## Crystals of two elements: density, mean nearest-neighbour distance and density of states near the Fermi level

Calculations with PBEsol in VASP 6.6.1 give the density, mean nearest-neighbour distance and density of states near the Fermi level of the 12 crystals of two elements listed in the table below. The mean atomic mass in the table is not a result of the calculations. It follows directly from the formula.

| crystal | density (g/cm³) | mean nearest-neighbour distance (Å) | DOS within 0.2 eV of the Fermi level (states/eV per atom) | mean atomic mass (u) |
|---|---|---|---|---|
| Co2Ir (P-3m1) | 14.396 | 2.4648 | 1.0 | 103 |
| V2Pd (P4/nmm) | 8.532 | 2.5526 | 0.9 | 69 |
| HfZn3 (P6_3/mmc) | 10.120 | 2.6894 | 0.4 | 94 |
| AlW7 (P2/m) | 17.518 | 2.7055 | 0.5 | 164 |
| CdAg3 (Pnnm) | 10.438 | 2.8895 | 0.3 | 109 |
| TaZn2 (Cmmm) | 11.497 | 2.7252 | 0.3 | 104 |
| SnP (I4mm) | 5.745 | 2.6141 | 0.2 | 75 |
| Ni5Pd (P2/m) | 9.898 | 2.4524 | 1.7 | 67 |
| SnAs (zinc blende) | 5.045 | 2.7456 | 1.0 | 97 |
| YTl3 (Cu3Au type) | 11.390 | 3.3076 | 0.5 | 176 |
| NbW4 (R-3m) | 17.307 | 2.7290 | 0.4 | 166 |
| SnC (NiAs type) | 7.834 | 2.4039 | 0.3 | 65 |

- Of all the crystals in the table, YTl3 has the largest mean nearest-neighbour distance, 3.3076 Å, and SnC the smallest, 2.4039 Å.
- The mean atomic mass tends to follow the mean nearest-neighbour distance. Crystals whose mean nearest-neighbour distance is larger mostly show a higher mean atomic mass, though not in every case.
- The tendency does not hold for SnAs and AlW7. Here the crystal with the larger mean nearest-neighbour distance, SnAs (2.7456 Å against 2.7055 Å), has the lower mean atomic mass: 97 u against 164 u.